**Crystals that contain oxygen: formation energy and minimum direct gap**

Calculations with r2SCAN in VASP supply the formation energy and minimum direct gap of 7 crystals that contain oxygen, which the following table sets side by side.

```
crystal    structure  formation energy (eV/atom)  minimum direct gap (eV)
Ba2Sr2P2O     I4/mmm                      -1.806                    0.929
SbO2            C2/c                      -1.575                    2.798
HfGeO4         P-6m2                      -2.647                    5.067
Na3PN2O6        Imm2                      -1.262                    2.773
GaAgO2          P3m1                      -1.389                    1.793
MgSiO3           R-3                      -3.008                    7.219
NaClO4         F-43m                      -0.521                    5.323
```

This set of crystals reveals no clear connection between the formation energy and the minimum direct gap. Between MgSiO3, at -3.008 eV/atom, and NaClO4, at -0.521 eV/atom, lie the formation energies of all the other crystals.